### Minimum optical phonon frequency, density and volume per atom of crystals of space group Imm2

In this section we compare 8 crystals of space group Imm2. With r2SCAN in the unnamed code, we calculate their minimum optical phonon frequency, density and volume per atom, which the table lists.

```
crystal     min. optical phonon at Γ (cm⁻¹)  density (g/cm³)  volume per atom (Å³)
Zn2CdO3                                  78              6.2                 13.10
La2Al2InSb                              -43              5.8                 27.17
ZnCd2Te3                                 37              5.7                 32.88
In5Sb3As2                                38              5.6                 32.40
Zn2CdSe3                                 51              5.4                 24.60
SiGe5                                    86              4.9                 22.31
Al2Ga3As5                                69              4.6                 22.81
Zn2CdS3                                  64              4.4                 21.33
```

As a rule, the table shows a smaller volume per atom for crystals whose minimum optical phonon frequency is higher. Compared with La2Al2InSb, ZnCd2Te3 goes against the trend. It has a higher minimum optical phonon frequency, 37 cm⁻¹ instead of -43 cm⁻¹, and still its volume per atom of 32.88 Å³ is larger than the 27.17 Å³ of La2Al2InSb. A minus sign in front of a phonon frequency in this table marks an imaginary frequency, and this means the structure is not stable in this form.